This table collects calculated volumes per atom for 10 crystals that contain barium, obtained with PBE+U in VASP. The mean atomic mass is taken from the formula, so it is not an output of the calculations.

```
crystal             mean atomic mass (u)  volume per atom (Å³)
BaMn4Ni3O12 (R-3)                   36.3                 10.58
BaV6O16 (Amm2)                      30.4                 11.90
BaSrTiSnO6 (F-43m)                  48.8                 13.65
Ba2GaCoF9 (P2_1)                    44.2                 15.17
BaPr2MnO5 (P4/mbm)                  61.6                 15.28
Ba3MgVO6 (C2/c)                     53.0                 15.58
Ba5V2BiO10 (Cm)                     64.3                 16.94
Ba2SrCrO5 (I4/mcm)                  54.9                 17.14
Ba3EuF8 (P4mm)                      59.7                 18.02
Ba5EuSi2Ge6 (Cmmm)                  95.0                 30.63
```

Crystals with a larger volume per atom mostly have a higher mean atomic mass as well. The tendency does not hold for Ba2SrCrO5 and BaPr2MnO5. Although the volume per atom of Ba2SrCrO5 is larger (17.14 Å³ against 15.28 Å³), its mean atomic mass is lower (54.9 u against 61.6 u).